The table lists the lattice parameter c, density and lattice parameter b of 15 crystals of space group C222 that contain oxygen. All values were calculated with PET-OMat-S in UPET 0.3.1.

| crystal | c (Å) | density (g/cm³) | b (Å) |
|---|---|---|---|
| Hf2NbMoO8 | 5.7025 | 6.630 | 10.40 |
| HfTi2WO8 | 5.5486 | 6.273 | 10.08 |
| Ti3VO8 | 5.3787 | 3.820 | 9.70 |
| TiSi3O8 | 5.0877 | 3.773 | 8.86 |
| ZrHfTi2O8 | 5.5430 | 5.236 | 10.19 |
| HfTi2VO8 | 5.4519 | 5.102 | 9.93 |
| HfV3O8 | 5.4440 | 5.255 | 9.82 |
| ZrTiMo2O8 | 5.5933 | 4.765 | 10.24 |
| ScNb2VO8 | 5.6008 | 4.271 | 10.16 |
| ZrTi2MoO8 | 5.5431 | 4.415 | 10.06 |
| ZrHf3O8 | 5.6735 | 7.326 | 10.63 |
| HfTi3O8 | 5.4527 | 5.048 | 9.97 |
| Ti3SnO8 | 5.4342 | 4.343 | 10.11 |
| ZrHfSi2O8 | 5.3044 | 5.415 | 9.89 |
| ScNb2AlO8 | 5.5356 | 4.185 | 10.01 |

Among these crystals, the lattice parameter b of ZrHf3O8 is largest, at 10.63 Å. The lattice parameter b of TiSi3O8 is smallest, at 8.86 Å. Sorting by lattice parameter c roughly sorts by lattice parameter b too. Crystals with a larger lattice parameter c mostly have a larger lattice parameter b. One exception is HfTi3O8. It has a larger lattice parameter c than Ti3SnO8 (5.4527 Å against 5.4342 Å), but its lattice parameter b is smaller (9.97 Å against 10.11 Å).